The following work function and density of states near the Fermi level values were obtained from CP2K 2026.2 calculations with LDA. The set comprised 14 films that contain nickel. The structures were not relaxed in these runs. They had been relaxed earlier with PBEsol.

| crystal | crystal structure | film | work function (eV) | DOS within 0.2 eV of the Fermi level (states/eV per atom) |
|---|---|---|---|---|
| CoNiSi4(101) | P4/mmm | 9.2 Å | 5.17 | 0.2 |
| Ni2P(10-10) | P-62m | 10.1 Å | 5.13 | 0.6 |
| CoNi2Si6(100) | Immm | 5.7 Å | 5.08 | 0.6 |
| TlNi2S2(101) | I4/mmm | 7.1 Å | 4.91 | 0.9 |
| AlNi(110) | CsCl type | 18.2 Å | 4.86 | 0.5 |
| Al3CoNi2(010) | P2_1/m | 4.0 Å | 4.82 | 0.8 |
| Al3NiCu(11-20) | P3m1 | 4.1 Å | 4.74 | 0.5 |
| InNi2Sb(100) | Pmn2_1 | 7.7 Å | 4.71 | 0.5 |
| NiBi(10-10) | NiAs type | 7.1 Å | 4.55 | 0.9 |
| Al2Ni(100) | C2/m | 12.6 Å | 4.46 | 0.5 |
| Ni2SiGe(010) | Pmc2_1 | 17.0 Å | 4.45 | 0.4 |
| TiNiSi4(11-20) | R-3m | 3.6 Å | 4.43 | 0.5 |
| ZnAl4Ni(100) | I422 | 6.0 Å | 4.39 | 0.4 |
| TiNiSi(001) | Pnma | 3.5 Å | 3.97 | 1.2 |

- The work function was largest for CoNiSi4(101) (5.17 eV) and smallest for TiNiSi(001) (3.97 eV).
- The work function did not follow the density of states near the Fermi level in any evident way.
- Of the entries, 3 contain cobalt. Their mean work function was 5.02 eV, against 4.60 eV for the others.